**Minimum direct gaps: crystals that contain gallium**

We calculated the minimum direct gaps of 18 crystals that contain gallium with GLLB-SC, using GPAW. The table collects the results. Structure relaxation was done separately, with PBEsol. The column with the mean atomic mass needs no calculation. The formula fixes it.

| crystal | structure | minimum direct gap (eV) | mean atomic mass (u) |
|---|---|---|---|
| GaAl3N4 | I-42m | 5.5 | 25.84 |
| GaAl3N4 | C2/m | 4.4 | 25.84 |
| Al2GaN3 | P-3m1 | 5.8 | 27.62 |
| Sc3GaO6 | R3 | 7.5 | 30.06 |
| AlGa3O6 | R3 | 5.8 | 33.21 |
| Sc2GaN3 | P-3m1 | 3.4 | 33.61 |
| ScGaN2 | P3m1 | 3.9 | 35.67 |
| Al2GaInN4 | Pm | 3.0 | 36.82 |
| Zn2AlGa2InO8 | Pm | 3.5 | 38.57 |
| AlGa7N8 | P3m1 | 3.5 | 39.19 |
| ScGa2InO6 | P-3m1 | 4.4 | 39.52 |
| VGaS4 | Cmcm | 1.1 | 41.48 |
| Al2GaAsP2 | Imm2 | 2.6 | 43.43 |
| Ga5InN6 | Cm | 2.4 | 45.62 |
| Ga2InN3 | Cmc2_1 | 2.1 | 49.38 |
| Ga3InAs2P2 | Pmm2 | 1.3 | 66.97 |
| Ga5InAs6 | Cm | 0.6 | 76.08 |
| Al3GaSb4 | Cm | 1.4 | 79.71 |

The minimum direct gap ranges from 0.6 eV for Ga5InAs6 up to 7.5 eV for Sc3GaO6. Crystals with a higher mean atomic mass mostly have a smaller minimum direct gap. Compare ScGa2InO6 and Sc2GaN3. The mean atomic mass of ScGa2InO6 is higher, 39.52 u against 33.61 u, but its minimum direct gap is larger: 4.4 eV against 3.4 eV.